**Table of minimum direct gap, volume per atom, density and formation energy for crystals that contain antimony**

This table holds 13 crystals that contain antimony. Its columns give the minimum direct gap, volume per atom, density and formation energy. All values came from PBE+D3(BJ) calculations in VASP 6.6.1.

| crystal | structure | minimum direct gap (eV) | volume per atom (Å³) | density (g/cm³) | formation energy (eV/atom) |
|---|---|---|---|---|---|
| Ca4SbI5 | I4/mmm | 1.74 | 40.4 | 3.77 | −1.64 |
| Nb2BiSbCl16 | C2 | 1.58 | 28.7 | 3.14 | −1.21 |
| NbSbCl8 | Cmmm | 0.84 | 26.9 | 3.08 | −1.03 |
| SbBr3 | C2/m | 2.18 | 33.9 | 4.43 | −0.83 |
| AgSbO2 | P4mm | 1.06 | 14.7 | 7.40 | −0.70 |
| SbI3Cl8 | P-1 | 0.98 | 31.8 | 3.43 | −0.63 |
| AlSbTeSe2 | R3m | 0.47 | 25.3 | 5.69 | −0.37 |
| BiSb3Te2Se4 | Pm | 0.26 | 28.5 | 6.68 | −0.22 |
| BiSbTe2Se | Pm | 0.21 | 30.6 | 7.21 | −0.22 |
| In2SbI | P6_3mc | 0.90 | 40.1 | 4.95 | −0.13 |
| GeSbSe | Pnna | 0.84 | 28.8 | 5.26 | −0.09 |
| AlSb2AsP2 | Cm | 0.51 | 26.7 | 4.23 | 0.06 |
| InSbPN | P3m1 | 0.31 | 22.5 | 5.18 | 0.32 |

The minimum direct gap ranged from 0.21 eV for BiSbTe2Se to 2.18 eV for SbBr3. We saw a tendency in the table. Where the minimum direct gap was larger, the formation energy was mostly lower.

Compare AlSb2AsP2 with BiSbTe2Se. The minimum direct gap of AlSb2AsP2 was 0.51 eV, that of BiSbTe2Se was 0.21 eV. The formation energy came to 0.06 eV/atom and −0.22 eV/atom. So the formation energy of AlSb2AsP2 was higher, against the tendency. The 3 crystals that contain tellurium had a mean minimum direct gap of 0.31 eV. The others averaged 1.09 eV.